## Work function and mean nearest-neighbour distance of films that contain lithium

Below are the work function and mean nearest-neighbour distance for 7 films that contain lithium, calculated with PBEsol as implemented in VASP 6.6.1.

```
crystal        crystal structure                    film  work function (eV)  mean nearest-neighbour distance (Å)
LiHg3(0001)                    –  7 Å, Hg at the surface                4.11                                 3.04
LiBi2(010)                  Cmcm                  15.3 Å                3.90                                 3.13
LiCu2Hg(0001)                  –  7 Å, Cu at the surface                3.76                                 2.53
Li2SnPb(110)             Heusler                   9.9 Å                3.50                                 2.99
Li2Pt(11-20)              P6/mmm                   8.3 Å                3.44                                 2.45
LiZn(110)              CsCl type                   8.6 Å                3.30                                 2.61
LiTiO2(001)                    –  8 Å, Ti at the surface                2.43                                 2.00
```

There is a general tendency for the work function to be larger where the mean nearest-neighbour distance is larger, with some exceptions. One pair that goes against the trend is LiBi2(010) and LiHg3(0001). The mean nearest-neighbour distance is 3.13 Å for LiBi2(010) and 3.04 Å for LiHg3(0001), while the work function is 3.90 eV and 4.11 eV, so the work function of LiBi2(010) is smaller despite its larger mean nearest-neighbour distance. LiHg3(0001) has the largest work function in the table at 4.11 eV, while LiTiO2(001) has the smallest at 2.43 eV.